## Results for crystals with the zinc-blende structure: Debye temperature, lattice parameter a and effective hole mass

The table lists 10 crystals with the zinc-blende structure with their Debye temperature, lattice parameter a and effective hole mass. We calculated these values with r2SCAN, using VASP.

```
crystal,elastic Debye temperature (K),a (Å),hole mass (mₑ)
AlSb,297.68,6.184,0.199
InP,305.77,5.905,0.167
AlP,569.11,5.472,0.366
CdS,215.92,5.884,0.350
BeSe,464.80,5.167,0.369
BN,1939.45,3.613,0.503
SiC,1196.22,4.355,0.477
BP,1103.28,4.532,0.267
GaP,451.41,5.452,0.225
CuCl,190.25,5.358,1.011
```

Among these crystals, the Debye temperature is highest for BN (1939.45 K). It is lowest for CuCl (190.25 K). A larger lattice parameter a usually goes with a lower Debye temperature in this set. InP and CuCl run against this trend. InP has the larger lattice parameter a (5.905 Å against 5.358 Å). Yet its Debye temperature is higher (305.77 K against 190.25 K). Along the series BP 1103.28 K, AlP 569.11 K, GaP 451.41 K, InP 305.77 K, one element moves down its group. The Debye temperature falls at each step.